What follows are the calculated net spin moment per atom and volume per atom of 11 crystals of space group P4/mmm. The method was PBEsol, and the program was GPAW 26.7.0. No calculation was needed for the mean atomic mass. The chemical formula fixes it.

```
crystal	mean atomic mass (u)	net moment per atom (μB)	volume per atom (Å³)
MnFe3	55.62	1.79	10.881
MnFe2PdPt2	110.53	1.75	13.697
Fe6RuGe	63.60	1.63	11.635
MnFeNi5Pt	74.92	1.22	11.476
AlFe2Rh	60.40	1.11	12.339
CdCoO3	43.87	0.48	10.264
FeSnPb2O6	68.49	0.35	12.438
Sr2CaRu3O9	44.17	0.33	11.806
TiVFe2	52.62	0.16	11.998
Y2CoAg	86.15	0.12	20.410
Mn2AuSi	83.73	0.00	13.047
```

Crystals with a higher mean atomic mass tend to have a larger volume per atom as well. MnFeNi5Pt and AlFe2Rh break the pattern. The mean atomic mass of MnFeNi5Pt, 74.92 u, is higher than the 60.40 u of AlFe2Rh. Even so, its volume per atom is smaller: 11.476 Å³ against 12.339 Å³.